**Computed mean nearest-neighbour distance and band gap for crystals of space group P3m1 that contain bromine**

The table lists the mean nearest-neighbour distance and band gap of 8 crystals of space group P3m1 that contain bromine, which we calculate with PBEsol in Quantum ESPRESSO 7.5. We take the mean atomic mass from the formula, so it does not depend on the calculations.

```
crystal,mean atomic mass (u),mean nearest-neighbour distance (Å),band gap (eV)
Zn2SbBr,83,2.583,0.0
Cd2SbBr,107,2.771,0.0
Ca2AsBr,59,2.876,1.8
Cu2IBr,83,2.465,0.6
Cs3BiSbBr9,103,3.005,2.1
Ni2BrN,53,1.960,0.0
Cu2SbBr,82,2.403,0.0
Cu4BrCl3,55,2.293,0.5
```

The mean atomic mass and the mean nearest-neighbour distance follow a common tendency, with a higher mean atomic mass generally going with a larger mean nearest-neighbour distance. Cu2IBr departs from this trend: its mean atomic mass is higher than that of Ca2AsBr (83 u against 59 u), yet its mean nearest-neighbour distance is smaller (2.465 Å against 2.876 Å). Of all crystals listed, Cs3BiSbBr9 shows the largest mean nearest-neighbour distance, at 3.005 Å, while Ni2BrN shows the smallest, at 1.960 Å.